This table gives calculated density, density of states near the Fermi level and volume per atom of 11 crystals that contain arsenic. The calculations were done with LDA in VASP 6.6.1.

```
crystal            density (g/cm³)  DOS within 0.2 eV of the Fermi level (states/eV per atom)  volume per atom (Å³)
CoAs (NiAs type)             8.581                                                       0.60                  13.0
Fe4As (Pm-3m)                6.641                                                       1.33                  14.9
Al2GaAsN2 (I-4m2)            4.535                                                       0.15                  13.8
In4As3N (Amm2)               6.061                                                       0.17                  23.9
Al2InAsN2 (I-4m2)            4.919                                                       0.17                  15.3
Cd3BiAs2N (P-6m2)            6.674                                                       0.25                  25.2
BeGeAs2 (R3m)                5.001                                                       0.06                  19.2
Ga5Sb4As (P4/mmm)            7.176                                                       0.50                  21.1
Hg2AsCl (R3m)                7.441                                                       0.17                  28.5
BaRh2As2 (I4/mmm)            8.093                                                       0.61                  20.2
Cu3AsSe4 (I-42m)             5.899                                                       0.31                  20.5
```

Density of states near the Fermi level and density mostly change together, with higher densities of states near the Fermi level going along with higher densities. Compare Fe4As and Hg2AsCl. With 1.33 states/eV per atom, the density of states near the Fermi level of Fe4As is higher than the 0.17 states/eV per atom of Hg2AsCl, yet its density, 6.641 g/cm³, is lower than 7.441 g/cm³. A mean density of states near the Fermi level of 0.18 states/eV per atom holds for the 4 crystals that contain nitrogen. The rest average 0.51 states/eV per atom. The highest density of states near the Fermi level belongs to Fe4As with 1.33 states/eV per atom, the lowest density of states near the Fermi level to BeGeAs2 with 0.06 states/eV per atom. Not every crystal here is known to exist outside calculations, and this kind of calculation does not show which ones can be made.